Table of density of states near the Fermi level and maximum atomic spin moment for iron-doped crystals

Below are 11 iron-doped crystals with their density of states near the Fermi level and maximum atomic spin moment, all computed with PBEsol using VASP.

| crystal | crystal structure | defect | DOS within 0.4 eV of the Fermi level (states/eV per atom) | max. spin moment of an atom (μB) |
|---|---|---|---|---|
| Co | fcc | Fe-doped, cell of 27 atoms | 1.13 | 2.525 |
| TiCo | CsCl type | Fe-doped, cell of 32 atoms | 1.10 | 0.885 |
| NiO | rock salt | Fe-doped, cell of 32 atoms | 0.92 | 3.646 |
| AlCo | WC type | Fe-doped, cell of 36 atoms | 0.76 | 1.122 |
| MnS | rock salt | Fe-doped, cell of 32 atoms | 0.67 | 3.876 |
| Co3NiSi4 | P4/mmm | Fe-doped, cell of 32 atoms | 0.65 | 0.914 |
| MnAl | P4/mmm | Fe-doped, cell of 32 atoms | 0.61 | 2.286 |
| HfTiN | Cmmm | Fe-doped, cell of 24 atoms | 0.55 | 1.343 |
| Nb2Cr2CN | P4mm | Fe-doped, cell of 24 atoms | 0.51 | 1.172 |
| ZrTiN2 | C2 | Fe-doped, cell of 32 atoms | 0.38 | 2.994 |
| Mg3CuO4 | Pm-3m | Fe-doped, cell of 32 atoms | 0.28 | 3.820 |

The density of states near the Fermi level is highest for Fe-doped Co (1.13 states/eV per atom) and lowest for Fe-doped Mg3CuO4 (0.28 states/eV per atom). The table shows no clear relation between maximum atomic spin moment and density of states near the Fermi level. Crystals that contain cobalt (4 in the table) average 0.91 states/eV per atom in density of states near the Fermi level, while the others average 0.56 states/eV per atom.